# Density and volume per atom for a set of crystals of space group P-6m2 that contain phosphorus

For this exercise we computed the density and volume per atom of 12 crystals of space group P-6m2 that contain phosphorus with PBEsol, using VASP 6.6.1, and collected the results in the following table. Unlike the other columns, the mean atomic mass was not calculated but simply follows from the formula of each crystal.

```
crystal  density (g/cm³)  mean atomic mass (u)  volume per atom (Å³)
TlSb2P3             5.50                 90.14                27.239
InSb2P3             4.82                 75.21                25.926
KNa5P2              1.77                 27.00                25.330
GaSb2P3             4.58                 67.69                24.518
AlSb2P3             4.11                 60.57                24.491
KZnP                3.15                 45.15                23.837
Y2AuP3              6.30                 77.95                20.546
Ta2AsP             11.95                116.95                16.258
SnPF                5.83                 56.23                16.018
TaNbP2              8.97                 83.95                15.534
CrMoP2              6.67                 52.47                13.061
LiCo6P4             6.76                 44.04                10.825
```

The volume per atom is largest for TlSb2P3, at 27.239 Å³, and smallest for LiCo6P4, at 10.825 Å³. There is a general tendency in the table for the volume per atom to decrease as the density increases. You can see an exception in TlSb2P3 and KZnP: TlSb2P3 has the higher density of the two, 5.50 g/cm³ compared with 3.15 g/cm³, and still its volume per atom (27.239 Å³) is larger than that of KZnP (23.837 Å³). For TlSb2P3, the larger volume per atom is outweighed by heavier atoms, with a mean atomic mass of 90.14 u against 45.15 u for KZnP. Dividing mass by volume per atom then gives TlSb2P3 the higher density. Consider the series AlSb2P3 24.491 Å³, GaSb2P3 24.518 Å³, InSb2P3 25.926 Å³, TlSb2P3 27.239 Å³, in which a single element is replaced by the next one down its group. The volume per atom grows at each step. A mean volume per atom of 25.544 Å³ is found for the 4 crystals that contain antimony, against 17.676 Å³ for all the others.